Using PBE as implemented in SIESTA, the ionisation energy and band gap of 6 films that contain cadmium were calculated. The results are shown below.

| crystal | crystal structure | film | ionisation energy (eV) | band gap (eV) |
|---|---|---|---|---|
| Cd2SeS(11-20) | R-3m | 4.0 Å | 5.2 | 1.21 |
| V2Cd2O7(110) | C2/m | 16.6 Å | 7.0 | 2.54 |
| MgZn3Cd2O6(10-10) | – | 10 Å, Cd at the surface | 5.5 | 1.20 |
| Cd4HgTe5(100) | Imm2 | 7.0 Å | 5.1 | 1.49 |
| MgZn3CdHgO6(10-10) | – | 10 Å, Hg at the surface | 5.5 | 1.33 |
| MgZn3CdCuO6(10-10) | – | 10 Å, Cu at the surface | 5.7 | 0.33 |

The band gap does not follow the ionisation energy in any clear way here. Among these crystals, V2Cd2O7(110) has the largest band gap, at 2.54 eV, and MgZn3CdCuO6(10-10) the smallest, at 0.33 eV. Among the 3 crystals that contain zinc, the band gap averages 0.95 eV, while the others average 1.75 eV.